The table lists 7 point defects in crystals that contain selenium with their maximum atomic spin moment and gap between filled and empty levels. We calculate all values with mBJ in VASP. Before these calculations we relax all structures with PBEsol.

| crystal | crystal structure | defect | max. spin moment of an atom (μB) | gap between filled and empty levels (eV) |
|---|---|---|---|---|
| BeSe | zinc blende | H interstitial, cell of 55 atoms | 0.309 | 0.9 |
| Al2GaInSe6 | P1 | 25% Ti | 0.811 | 1.0 |
| In2CdSe4 | P-42m | Na-doped, +1% biaxial strain in the (001) plane, cell of 28 atoms | 0.112 | 0.0 |
| SrLi4Se2I2 | P4/mmm | I vacancy (4-fold site), cell of 35 atoms | 0.023 | 1.4 |
| Zn4SeS3 | Pmm2 | Bi-doped, cell of 32 atoms | 0.477 | 0.7 |
| VTl3Se4 | I-43m | As-doped, cell of 32 atoms | 0.243 | 0.0 |
| K2Se | I4/mmm | Se-on-K antisite, +1.5% biaxial strain in the (001) plane, cell of 24 atoms | 0.334 | 0.9 |

Compare the maximum atomic spin moment with the gap between filled and empty levels. No clear trend links them in this set.